# Crystals of space group Fmm2 and their shear modulus and density

We consider 6 crystals of space group Fmm2. Their shear modulus and density were calculated with VASP at the PBEsol level and are listed below.

| crystal | shear modulus (GPa) | density (g/cm³) |
|---|---|---|
| CsRbPt3S4 | 9.31 | 6.70 |
| Mg2Hg2Se3S | 14.84 | 5.62 |
| Mg2Hg2SeS3 | 16.04 | 5.24 |
| Si3Pb | 29.04 | 4.73 |
| MgCu2SiSe2S2 | 26.70 | 4.20 |
| Si3Sn | 35.80 | 3.43 |

CsRbPt3S4 shows the highest density in the table (6.70 g/cm³), while the lowest belongs to Si3Sn (3.43 g/cm³). A tendency can be seen in the table: a higher density mostly comes with a lower shear modulus. An exception is Si3Pb. Its density of 4.73 g/cm³ exceeds the 4.20 g/cm³ of MgCu2SiSe2S2, but its shear modulus, 29.04 GPa, is higher than that of MgCu2SiSe2S2, 26.70 GPa. The 3 crystals that contain silicon have a mean density of 4.12 g/cm³, while the others have one of 5.85 g/cm³. Whether all of these crystals can actually be made is not shown by calculations of this kind, and some of them exist only on paper.